The distance to the site's neighbours, maximum atomic spin moment, maximum gap near the Fermi level and change in volume per atom of point defects in crystals that contain oxygen from calculation

Using the unnamed code and PBEsol, we determined the distance to the site's neighbours, maximum atomic spin moment, maximum gap near the Fermi level and change in volume per atom of 15 point defects in crystals that contain oxygen. The table summarizes these results.

```
crystal	crystal structure	defect	mean distance to neighbours (Å)	max. spin moment of an atom (μB)	max. gap near the Fermi level (eV)	change in volume (%)
Si2GeSnO8	C2	Fe-doped, cell of 48 atoms	1.765	2.74	0.733	0.141
BaHfSO2	P4mm	Fe-doped, cell of 40 atoms	1.922	2.74	0.597	-1.370
Ni2SiO4	spinel	P-doped, cell of 56 atoms	1.564	1.56	0.613	0.172
ScTaO4	P2/c	12.5% Ir	1.968	0.86	2.020	-0.288
LaAlO3	R-3c	Ag-doped, cell of 40 atoms	2.088	0.78	2.820	3.495
CaZnO2	P3m1	Cu-doped, cell of 48 atoms	2.033	0.55	0.818	-1.718
MgZnO2	R-3m	6.25% Au, −1.5% biaxial strain in the (0001) plane	2.257	0.47	1.040	0.865
ZnSiO3	Imm2	8.33% N	1.806	0.45	1.789	0.848
NaV3O8	P2_1/m	16.7% Hf	2.020	0.42	1.311	4.484
Ta3VO10	Pm	2.5% F	2.091	0.31	1.290	0.313
BeO	wurtzite	4.17% P	1.991	0.29	4.601	4.528
BiVO4	I4_1/a	W-doped, cell of 24 atoms	1.815	0.22	2.079	1.679
Si2CO6	C2	25% Sb	1.995	0.16	2.989	8.080
CaWO4	I4_1/a	25% Bi	2.444	0.16	3.547	1.298
LiO	P6_3/mmc	Zn-doped, cell of 72 atoms	2.101	0.06	1.318	0.986
```

The extremes of the change in volume per atom were 8.080 % for Si2CO6 with 25% Sb and −1.718 % for Cu-doped CaZnO2. A larger maximum gap near the Fermi level was, as a rule, accompanied by a larger change in volume per atom.

The comparison of ScTaO4 with 12.5% Ir with MgZnO2 with 6.25% Au ran counter to this: a maximum gap near the Fermi level of 2.020 eV against 1.040 eV came with a change in volume per atom of −0.288 % against 0.865 %, so the change in volume per atom of ScTaO4 with 12.5% Ir was smaller. The change in volume per atom of NaV3O8 with 16.7% Hf (4.484 %) and that of Ta3VO10 with 2.5% F (0.313 %) differed clearly, although their maximum gap near the Fermi level was nearly the same, at 1.311 eV and 1.290 eV.